### Table of Debye temperature and shear modulus for crystals of space group R-3m

This table gives Debye temperature and shear modulus for 10 crystals of space group R-3m, all values calculated with PET-OMat-S+D3(BJ) in UPET 0.3.1.

```
crystal,elastic Debye temperature (K),shear modulus (GPa)
AlInCu2O4,399.93,43.1
GaInCu2O4,352.87,37.1
Sc4C3,461.73,38.9
Sc2AlInN4,698.30,120.4
Hf3Si3N8,475.32,79.5
Mg3ZnO4,754.07,103.4
Sc2Al2InN5,795.60,146.4
Cs4ZrHfBr12,114.89,5.9
GaP,413.56,48.1
TaVO4,589.01,119.6
```

A higher Debye temperature tends to go with a higher shear modulus. Although the Debye temperature of Sc4C3 is higher than that of AlInCu2O4 (461.73 K against 399.93 K), its shear modulus is lower (38.9 GPa against 43.1 GPa).